## Computed density, band gap and mean nearest-neighbour distance for crystals that contain cadmium

This brief covers 6 crystals that contain cadmium. Their density, band gap and mean nearest-neighbour distance, as listed in the table, were calculated with r2SCAN+D4 in VASP. The values of mean atomic mass derive from the composition, not from the calculations.

| crystal | structure | density (g/cm³) | band gap (eV) | mean atomic mass (u) | mean nearest-neighbour distance (Å) |
|---|---|---|---|---|---|
| KCdF3 | cubic perovskite | 4.09 | 3.8 | 42 | 2.38 |
| Cd2HgS3 | P3m1 | 5.68 | 0.8 | 87 | 2.54 |
| ZnCdSe2 | R3m | 5.48 | 1.2 | 84 | 2.49 |
| Cd2SeS | P3m1 | 5.19 | 1.2 | 84 | 2.57 |
| ZnCdO2 | P4/mmm | 7.52 | 0.0 | 52 | 2.26 |
| MgCd2Se3 | P3m1 | 4.85 | 1.5 | 81 | 2.60 |

A larger band gap is, for the most part, accompanied by a lower density. The largest band gap in the table belongs to KCdF3 (3.8 eV). The smallest belongs to ZnCdO2 (0.0 eV).